**Band gaps of selected crystals that contain titanium**

The following table summarizes calculated band gaps for 10 crystals that contain titanium. The calculations employed PBE0 as implemented in the unnamed code. The geometries used here were obtained from an earlier relaxation with PBE. The mean atomic mass is fixed by the chemical formula and therefore does not depend on the calculations.

\begin{tabular}{lrrr}
\hline
crystal & structure & mean atomic mass (u) & band gap (eV) \\
\hline
Zr2TiPb3O9 & Amm2 & 66.4 & 4.648 \\
ZrTi2Pb3O9 & P4mm & 63.5 & 3.865 \\
Ba2TiPbO6 & P4mm & 62.6 & 2.919 \\
PbTiO3 & P4mm & 60.6 & 3.970 \\
PbTiO3 & cubic perovskite & 60.6 & 3.459 \\
Sr2TiSnO6 & P4/mmm & 43.8 & 4.107 \\
HfTi3O8 & Pm & 37.5 & 5.170 \\
Ca2TiSnO6 & P4/mmm & 34.3 & 4.117 \\
TiGeO3 & P4mm & 33.7 & 3.810 \\
SrCaTi2O6 & I-42m & 31.9 & 4.362 \\
\hline
\end{tabular}

Among the crystals considered, HfTi3O8 has the largest band gap (5.170 eV), while Ba2TiPbO6 has the smallest (2.919 eV). For the crystals listed, the mean atomic mass shows no evident dependence on the band gap. Separating the 5 crystals that contain lead from the rest gives mean band gap values of 3.772 eV and 4.313 eV, respectively. It should be borne in mind that such calculations do not indicate whether every crystal listed can be made. Some are known only on paper.